For 11 crystals that contain fluorine, the density and band gap have been calculated with SCAN, using VASP 6.6.1. The results are collected in the table below.

| crystal | density (g/cm³) | band gap (eV) |
|---|---|---|
| BaWF6 (Fm-3m) | 3.868 | 0.000 |
| KGaF4 (I-4m2) | 3.333 | 6.091 |
| BaSrF4 (P4/mmm) | 4.677 | 7.074 |
| CaF2 (fluorite) | 3.258 | 7.912 |
| ScF3 (ReO3 type) | 2.590 | 7.040 |
| La2HSeSF (P3m1) | 5.765 | 2.342 |
| KHF2 (I4/mcm) | 2.495 | 7.984 |
| Ag2PtF6 (P-3m1) | 7.683 | 2.290 |
| InF3 (ReO3 type) | 4.036 | 4.804 |
| CdF2 (fluorite) | 6.384 | 3.637 |
| NaInF4 (R-3m) | 4.735 | 4.947 |

The highest density in the table belongs to Ag2PtF6 (7.683 g/cm³), the lowest to KHF2 (2.495 g/cm³). In general, the higher the density, the smaller the band gap, with some exceptions.

One departure from the trend concerns CdF2 and BaWF6. With a density of 6.384 g/cm³, CdF2 lies above BaWF6 at 3.868 g/cm³, but its band gap, 3.637 eV, is larger than that of BaWF6, 0.000 eV. The tendency is not followed by BaSrF4 and KGaF4 either. For BaSrF4 the density is 4.677 g/cm³ and for KGaF4 it is 3.333 g/cm³, so that BaSrF4 has the higher density. Its band gap, however, is larger: 7.074 eV for BaSrF4 against 6.091 eV for KGaF4.